# The band gap, mean nearest-neighbour distance and shear modulus of crystals that contain oxygen

The table lists the band gap, mean nearest-neighbour distance and shear modulus of 10 crystals that contain oxygen. All values were calculated with optB86b-vdW in VASP.

```
crystal            band gap (eV)  mean nearest-neighbour distance (Å)  shear modulus (GPa)
Ca3SnO (Pm-3m)             0.000                                 2.60                   50
MgO (wurtzite)             3.519                                 1.98                   44
MgO (rock salt)            4.790                                 2.11                  129
ZnO (wurtzite)             0.766                                 1.99                   39
Mg3ZnO4 (Cmmm)             3.395                                 2.11                  107
Ba2TiSnO6 (Fm-3m)          2.854                                 2.17                  102
MgZnO2 (P3m1)              1.795                                 1.98                   43
ZnO (rock salt)            0.857                                 2.15                   68
Mg3ZnO4 (P4/mmm)           2.637                                 2.11                  111
Sr3SnO (Pm-3m)             0.000                                 2.77                   39
```

Crystals with a higher shear modulus mostly have a larger band gap as well. This is a tendency, not a strict rule. An exception appears with Mg3ZnO4 (P4/mmm) and MgO (wurtzite). Of the two, Mg3ZnO4 (P4/mmm) has the higher shear modulus: 111 GPa versus 44 GPa. Its band gap, however, is smaller: 2.637 eV versus 3.519 eV.